The table below lists the mean nearest-neighbour distance, Fermi velocity and formation energy of 6 crystals of three elements, calculated with r2SCAN in VASP.

```
crystal                mean nearest-neighbour distance (Å)  mean Fermi velocity (×10⁵ m/s)  formation energy (eV/atom)
Na2AgSn (F-43m)                                       3.06                            7.06                     -0.1705
TiNi2Sn (Heusler)                                     2.63                            3.32                     -0.4440
TiWSi (P3m1)                                          2.55                            2.38                      0.0722
IrMoSi (half-Heusler)                                 2.52                            3.92                     -0.3362
TiCuO2 (R3m)                                          2.11                            3.03                     -1.9280
NaCuO2 (P4/mmm)                                       2.00                            2.80                     -0.9314
```

Of all entries, Na2AgSn has the largest mean nearest-neighbour distance (3.06 Å), while NaCuO2 has the smallest (2.00 Å). In most cases, the crystal with the higher formation energy also has the larger mean nearest-neighbour distance. Against the tendency, the mean nearest-neighbour distance of TiWSi is smaller than that of Na2AgSn (2.55 Å against 3.06 Å), even though TiWSi has the higher formation energy (0.0722 eV/atom against -0.1705 eV/atom).